## Comparing point defects in crystals that contain gallium by distance to the site's neighbours and maximum gap near the Fermi level

Below you will find 15 point defects in crystals that contain gallium. Their distance to the site's neighbours and maximum gap near the Fermi level were calculated with r2SCAN, and VASP was the program used.

\begin{tabular}{lrrrr}
\hline
crystal & crystal structure & defect & mean distance to neighbours (Å) & max. gap near the Fermi level (eV) \\
\hline
AlGaIn2N4 & Cm & 25\% Si & 1.785 & 1.2 \\
Ga3AlAs4 & Cm & 12.5\% Se & 2.557 & 1.0 \\
GaIn5N6 & P3m1 & Mg-doped, cell of 36 atoms & 2.083 & 0.3 \\
Al2GaIn2Sb5 & Cm & 25\% Hg & 2.798 & 0.5 \\
ZnGa2S4 & I-4 & Sb-doped, cell of 35 atoms & 2.692 & 1.2 \\
Ga3AgAs2Se2 & P-4m2 & In-doped, cell of 32 atoms & 2.601 & 0.4 \\
Al3Ga2In3N8 & P3m1 & Si-doped, cell of 48 atoms & 1.795 & 0.2 \\
Al3Ga2InSb6 & P3m1 & Hg-doped, cell of 36 atoms & 2.784 & 0.2 \\
ScGa5N6 & R3 & P-doped, cell of 24 atoms & 2.253 & 2.1 \\
Ga3AlN4 & P3m1 & 12.5\% C & 2.000 & 1.2 \\
AlGaSbAs & Pmm2 & Si-doped, cell of 32 atoms & 2.439 & 0.5 \\
Ga3InAs4 & P-43m & 12.5\% Si & 2.436 & 0.4 \\
Al2Ga3As5 & R3m & P-doped, cell of 30 atoms & 2.385 & 1.4 \\
Ga3B4P7 & I-4m2 & 16.7\% Ge & 2.304 & 0.3 \\
Ga2InN3 & P6\_3mc & Mg-doped, cell of 36 atoms & 2.091 & 1.1 \\
\hline
\end{tabular}

The 3 crystals that contain antimony have a mean maximum gap near the Fermi level of 0.4 eV. For the others, the mean is 0.9 eV. Next, look at maximum gap near the Fermi level against distance to the site's neighbours. Here the values do not follow any clear pattern.